# A look at work function and density of states near the Fermi level in films with (100) faces

For 10 films with (100) faces, the work function and density of states near the Fermi level shown below come from calculations with r2SCAN, run in VASP. Structural relaxation was done beforehand, with LDA.

```
crystal         crystal structure                    film  work function (eV)  DOS within 0.2 eV of the Fermi level (states/eV per atom)
Nb2W3Mo2(100)                C2/m                   9.9 Å                 3.8                                                      0.700
Fe2Ni3(100)                  C2/m                   3.5 Å                 4.6                                                      0.708
Pd4S(100)                 P-42_1c                  10.1 Å                 4.8                                                      0.776
HfTi5N6(100)                 C2/m                   9.0 Å                 3.0                                                      0.327
Co4Ru3(100)                  C2/m                   8.2 Å                 4.8                                                      1.566
Sc2Ni2Sn(100)              P4/mbm                  10.5 Å                 3.2                                                      0.504
Al2GaAsN2(100)              I-4m2                   8.4 Å                 3.7                                                      0.085
Al8Co3(100)                  C2/m                   8.0 Å                 3.9                                                      0.398
LaNiBN(100)                P4/nmm                   7.4 Å                 2.9                                                      0.416
VO2(100)                        –  11 Å, O at the surface                 5.8                                                      0.618
```

Looking at work function alone, VO2(100) leads with 5.8 eV, and LaNiBN(100) trails with 2.9 eV. As a rule, density of states near the Fermi level and work function rise together in this table. Not every pair fits. With a density of states near the Fermi level of 0.416 states/eV per atom, LaNiBN(100) is ahead of Al2GaAsN2(100) at 0.085 states/eV per atom, but its work function of 2.9 eV is smaller than the 3.7 eV of Al2GaAsN2(100). Likewise, the density of states near the Fermi level of Fe2Ni3(100) is higher than that of VO2(100), 0.708 states/eV per atom compared with 0.618 states/eV per atom, and still its work function is smaller: 4.6 eV for Fe2Ni3(100), 5.8 eV for VO2(100). Among the 3 crystals that contain nitrogen, the mean work function is 3.2 eV. For all the others it is 4.4 eV.